**Tellurium vacancies in crystals that contain tellurium compared by maximum gap near the Fermi level and defect formation energy**

Using Quantum ESPRESSO 7.5 at the PBEsol level, we have calculated the maximum gap near the Fermi level and defect formation energy of 11 tellurium vacancies in crystals that contain tellurium, and the table below sets them side by side.

| crystal | crystal structure | defect | max. gap near the Fermi level (eV) | defect formation energy (eV) |
|---|---|---|---|---|
| Zn4Cd2Te3Se3 | P3m1 | Te vacancy (site 1 of 3), cell of 35 atoms | 0.475 | 3.09 |
| ZnTe | P6_3mc | Te vacancy (site 2 of 2), cell of 31 atoms | 1.098 | 3.04 |
| Mg3ZnTe2S2 | Cmm2 | Te vacancy, cell of 31 atoms | 1.496 | 2.93 |
| MgCdHgTe3 | Imm2 | Te vacancy (next to 2 Cd and 2 Mg), cell of 29 atoms | 0.950 | 2.66 |
| Cd3Te2Se | P3m1 | Te vacancy (site 2 of 4), cell of 35 atoms | 0.480 | 2.36 |
| Mn2TeSe | R-3m | Te vacancy, cell of 27 atoms | 0.364 | 2.35 |
| Cd4Te2SeS | Pmm2 | Te vacancy, cell of 31 atoms | 0.938 | 2.15 |
| InTe | – | Te vacancy, sheet, cell of 35 atoms | 0.669 | 1.98 |
| BiSbTe3 | – | Te vacancy (next to 2 Bi and 1 Sb), sheet, cell of 19 atoms | 0.373 | 1.28 |
| Te5Se7 | P1 | Te vacancy (site 2 of 5), cell of 35 atoms | 0.217 | 0.75 |
| BaTe2 | I4/mcm | Te vacancy, cell of 23 atoms | 0.302 | -1.10 |

In the table, the Te vacancy in Mg3ZnTe2S2 has the largest maximum gap near the Fermi level and the Te vacancy in Te5Se7 the smallest, with values of 1.496 eV and 0.217 eV respectively. On the whole, crystals with a larger maximum gap near the Fermi level also tend to have a higher defect formation energy, although the trend is not without exceptions. Looking closely, the Te vacancy in MgCdHgTe3 and the Te vacancy in Zn4Cd2Te3Se3 do not fit the pattern. The maximum gap near the Fermi level is 0.950 eV for the Te vacancy in MgCdHgTe3 and 0.475 eV for the Te vacancy in Zn4Cd2Te3Se3, while the defect formation energy is 2.66 eV for the Te vacancy in MgCdHgTe3 and 3.09 eV for the Te vacancy in Zn4Cd2Te3Se3, so the defect formation energy of the Te vacancy in MgCdHgTe3 is lower. All defects are taken to be neutral, and their energies are given for atoms exchanged with the pure elements.